Shear modulus and longitudinal speed of sound of crystals that contain sulfur from calculation

In a series of UPET 0.3.1 calculations with PET-OMat-S, the shear modulus and longitudinal speed of sound were determined for 10 crystals that contain sulfur, and the table summarizes the outcome.

| crystal | shear modulus (GPa) | longitudinal speed of sound (km/s) |
|---|---|---|
| Zn2Cr3AlS8 (R-3m) | 38.66 | 6.06 |
| Al4CdAs4S (R3m) | 34.61 | 5.35 |
| LiNiSeS (P3m1) | 30.87 | 4.65 |
| ZnCdSeS (Pmm2) | 22.51 | 4.18 |
| Be3Hg2Se3S2 (R3m) | 29.45 | 4.11 |
| Ge6Te3Se2S (C2/m) | 31.76 | 4.04 |
| Cd3SeS2 (P3m1) | 16.80 | 3.85 |
| NaInS2 (I-42d) | 9.85 | 3.81 |
| Zn3Hg2Se3S2 (R3m) | 21.63 | 3.69 |
| Pb4TeSe2S (P4/mmm) | 20.16 | 2.99 |

- Of all the crystals listed, Zn2Cr3AlS8 shows the highest longitudinal speed of sound (6.06 km/s) and Pb4TeSe2S the lowest (2.99 km/s).
- The shear modulus and the longitudinal speed of sound broadly rise together: crystals whose shear modulus is higher usually also have a higher longitudinal speed of sound.
- Not all crystals follow the trend, as Ge6Te3Se2S and ZnCdSeS show. The shear modulus is higher for Ge6Te3Se2S (31.76 GPa versus 22.51 GPa), but the longitudinal speed of sound of Ge6Te3Se2S, 4.04 km/s, is lower than that of ZnCdSeS, 4.18 km/s.
- A second departure from this tendency appears for Zn3Hg2Se3S2 and Cd3SeS2: although Zn3Hg2Se3S2 has the higher shear modulus (21.63 GPa against 16.80 GPa), its longitudinal speed of sound of 3.69 km/s is lower than the 3.85 km/s found for Cd3SeS2.
- The 7 crystals that contain selenium have a mean longitudinal speed of sound of 3.93 km/s, while the remaining crystals average 5.07 km/s.